The table below lists the volume per atom, density of states near the Fermi level and band gap of 14 crystals that contain zinc, all calculated at the PBE level with Quantum ESPRESSO.

```
crystal     structure  volume per atom (Å³)  DOS within 0.2 eV of the Fermi level (states/eV per atom)  band gap (eV)
LiZn2Ir       Heusler                 13.73                                                       0.28          0.000
ZnAl        CsCl type                 16.28                                                       0.38          0.000
Hf4ZnSi          I422                 19.26                                                       1.03          0.000
LiZn            Fd-3m                 14.65                                                       0.32          0.000
Zn2FeSi       Heusler                 13.96                                                       0.81          0.000
Li3ZnSn           R3m                 17.04                                                       0.22          0.000
Zn3Cu        P6_3/mmc                 13.69                                                       0.22          0.000
Mn2ZnAl        P4/mmm                 13.33                                                       0.71          0.000
MnZn3           P-6m2                 13.91                                                       0.59          0.000
SrZnPdSi2       I-4m2                 18.76                                                       0.32          0.000
Ti2ZnPt          P4mm                 15.79                                                       0.62          0.000
TiZn2Pd       Heusler                 14.72                                                       0.53          0.000
ZrZnP           P-62m                 16.23                                                       0.58          0.000
NbZn3      Cu3Au type                 15.20                                                       0.36          0.000
```

The extremes of volume per atom are found in Hf4ZnSi (19.26 Å³) and Mn2ZnAl (13.33 Å³). As far as these crystals are concerned, the volume per atom and the density of states near the Fermi level seem to vary independently. The 3 crystals that contain silicon have a mean volume per atom of 17.33 Å³, the remainder one of 14.96 Å³. Consider Zn3Cu and MnZn3. Their volumes per atom are nearly equal, 13.69 Å³ against 13.91 Å³, whereas their densities of states near the Fermi level, 0.22 states/eV per atom against 0.59 states/eV per atom, are not.